Calculated density of states near the Fermi level and lattice parameter a of crystals with the Heusler structure

Using GPAW 26.7.0 with LDA, we computed the density of states near the Fermi level and lattice parameter a of 13 crystals with the Heusler structure, and the table reports the results. The mean atomic mass needs no calculation, since it follows from the chemical formula alone.

```
crystal	DOS within 0.2 eV of the Fermi level (states/eV per atom)	mean atomic mass (u)	a (Å)
Al2NiRu	0.389	53	5.7956
ZrAlCu2	0.309	61	6.1113
LiAl2Ir	0.382	63	5.9518
Li2AuAs	0.291	71	6.0995
Li2CuBi	0.327	72	6.3196
NbAlRu2	0.090	81	6.0805
LiGa2Ir	0.379	85	5.9726
LiAg2Sn	0.221	85	6.4651
ZrCdAg2	0.360	105	6.5741
LiIn2Ir	0.351	107	6.3735
HfInRh2	0.831	125	6.3569
LuInPd2	0.451	126	6.5431
HfInAu2	0.308	172	6.6365
```

The mean atomic mass and the lattice parameter a broadly rise together: a higher mean atomic mass usually goes with a larger lattice parameter a. LiGa2Ir runs against this trend. Its mean atomic mass is higher than that of ZrAlCu2 (85 u against 61 u), yet its lattice parameter a is smaller (5.9726 Å against 6.1113 Å). In the series LiAl2Ir 5.9518 Å, LiGa2Ir 5.9726 Å, LiIn2Ir 6.3735 Å, only one element changes, moving down a group of the periodic table, and the lattice parameter a rises at each step.